Crystals that contain indium: formation energy, minimum direct gap and mean nearest-neighbour distance

The table lists the formation energy, minimum direct gap and mean nearest-neighbour distance of 10 crystals that contain indium, calculated with r2SCAN in the unnamed plane-wave code.

| crystal | structure | formation energy (eV/atom) | minimum direct gap (eV) | mean nearest-neighbour distance (Å) |
|---|---|---|---|---|
| ScGa2InO6 | Imm2 | -2.45 | 3.09 | 1.976 |
| NaInRe2O8 | I-4 | -1.77 | 2.11 | 1.889 |
| Sc3InN4 | C2/m | -1.60 | 1.11 | 2.234 |
| YSc5In2N8 | R3m | -1.56 | 1.67 | 2.279 |
| Al2InN3 | P3m1 | -0.99 | 1.59 | 1.919 |
| Al2In3N5 | Imm2 | -0.65 | 1.09 | 1.974 |
| AlGa2InP4 | R3m | -0.51 | 1.34 | 2.389 |
| In5As2P3 | Imm2 | -0.38 | 0.57 | 2.574 |
| Al2In3Sb5 | R3m | -0.24 | 0.59 | 2.745 |
| GaInN2 | R-3m | 0.01 | 1.20 | 2.190 |

Crystals with a larger minimum direct gap mostly have a lower formation energy. An exception appears with Al2InN3, whose minimum direct gap of 1.59 eV exceeds that of Sc3InN4 (1.11 eV). Its formation energy, -0.99 eV/atom, is nevertheless higher than that of Sc3InN4, -1.60 eV/atom.

Likewise, GaInN2 has a larger minimum direct gap than Al2In3N5 (1.20 eV against 1.09 eV) but a formation energy that is higher (0.01 eV/atom against -0.65 eV/atom). The 3 crystals that contain scandium have a mean minimum direct gap of 1.96 eV, the others one of 1.21 eV. Of all entries, ScGa2InO6 reaches the largest minimum direct gap with 3.09 eV, while In5As2P3 stays at 0.57 eV, the smallest value listed.